**Calculated formation energy, mean nearest-neighbour distance and band gap of crystals that contain sodium**

Below we give the formation energy, mean nearest-neighbour distance and band gap for 6 crystals that contain sodium, as calculated with SCAN in VASP. The mean atomic mass does not come from the calculations but follows directly from the formula.

| crystal | formation energy (eV/atom) | mean atomic mass (u) | mean nearest-neighbour distance (Å) | band gap (eV) |
|---|---|---|---|---|
| NaAs (P4/mmm) | -0.335 | 49 | 2.955 | 0.0 |
| NaSb (P4/mmm) | -0.386 | 72 | 3.255 | 0.0 |
| NaP (P4/mmm) | -0.144 | 27 | 2.814 | 0.0 |
| NaBi (P4/mmm) | -0.375 | 116 | 3.389 | 0.0 |
| NaLi2As (Heusler) | -0.700 | 28 | 2.762 | 1.7 |
| KNa3Te2O6 (P-3) | -1.632 | 38 | 2.090 | 3.8 |

With 3.389 Å, NaBi reaches the largest mean nearest-neighbour distance of the set. KNa3Te2O6 marks the other end with 2.090 Å. A larger band gap mostly goes with a smaller mean nearest-neighbour distance in this set.